# Results for films that contain cadmium: ionisation energy and mean nearest-neighbour distance

Calculated ionisation energy and mean nearest-neighbour distance for 12 films that contain cadmium are given in the table. The calculations used r2SCAN as implemented in the unnamed code.

```
crystal	crystal structure	film	ionisation energy (eV)	mean nearest-neighbour distance (Å)
CdSiBi2(110)	I-42d	9.2 Å	4.371	2.7173
BaCd2As2(10-11)	P-3m1	13.9 Å	4.518	2.8082
CdSn4Se5(100)	I4/m	9.3 Å	4.575	2.7334
Cd2Ge2BiAs3(110)	–	8 Å, Bi at the surface	4.590	2.5044
Cd4TeS3(11-20)	R-3m	7.8 Å	5.248	2.5854
ScInCdO4(11-20)	R3m	8.5 Å	5.639	2.0823
Zn4CdTeSe4(11-20)	R3m	8.2 Å	5.741	2.4526
ZnCdSe2(11-20)	R3m	8.3 Å	6.005	2.4618
ZnCd2Hg2S5(010)	Cm	4.1 Å	6.027	2.3804
Zn6Cd2TeS7(11-20)	–	8 Å, Te at the surface	6.240	2.3269
CdAg2SiS4(100)	I-42m	11.0 Å	6.330	2.2481
MgCdSeS(11-20)	P3m1	16.7 Å	6.471	2.4806
```

Of the crystals listed, BaCd2As2(10-11) has the largest mean nearest-neighbour distance, at 2.8082 Å, while ScInCdO4(11-20) has the smallest, at 2.0823 Å. Crystals with a larger mean nearest-neighbour distance tend to have a lower ionisation energy, although the trend is not strict. One departure from the trend: MgCdSeS(11-20) has a larger mean nearest-neighbour distance than ScInCdO4(11-20) (2.4806 Å versus 2.0823 Å), while its ionisation energy is higher (6.471 eV versus 5.639 eV). Cd2Ge2BiAs3(110) and MgCdSeS(11-20) have nearly the same mean nearest-neighbour distance (2.5044 Å and 2.4806 Å), but clearly different ionisation energies (4.590 eV and 6.471 eV).